Worked example: electron affinity, band gap and ionisation energy of films that contain oxygen

For this exercise we take 7 films that contain oxygen and tabulate their electron affinity, band gap and ionisation energy. Every value was calculated with optB88-vdW, using CP2K 2026.2. All geometries were taken from earlier relaxations with r2SCAN.

```
crystal	crystal structure	film	electron affinity (eV)	band gap (eV)	ionisation energy (eV)
SrBi2O6(11-20)	P-31m	8.4 Å	6.5	0.73	7.2
NaSbO3(11-20)	R-3	10.7 Å	5.2	2.11	7.3
HfTiO4(100)	I-4m2	3.9 Å	3.8	3.69	7.5
Cs2O(11-20)	R-3m	6.2 Å	1.9	0.72	2.6
NaReO4(001)	I4_1/a	11.5 Å	4.8	3.53	8.4
GaCuO2(11-20)	R-3m	8.9 Å	4.4	0.58	4.9
HfO2(001)	Pbca	15.2 Å	3.8	3.75	7.6
```

Of all the crystals listed, HfO2(001) has the largest band gap (3.75 eV) and GaCuO2(11-20) the smallest (0.58 eV). The ionisation energy and the band gap broadly rise together: the crystals with a higher ionisation energy are, for the most part, those with a larger band gap. Compare NaReO4(001) with HfTiO4(100): NaReO4(001) has the higher ionisation energy, 8.4 eV as against 7.5 eV, and yet its band gap (3.53 eV) is smaller than that of HfTiO4(100) (3.69 eV). With ionisation energies of 7.2 eV and 7.3 eV, SrBi2O6(11-20) and NaSbO3(11-20) are close in ionisation energy. Their band gaps, however, are 0.73 eV and 2.11 eV respectively.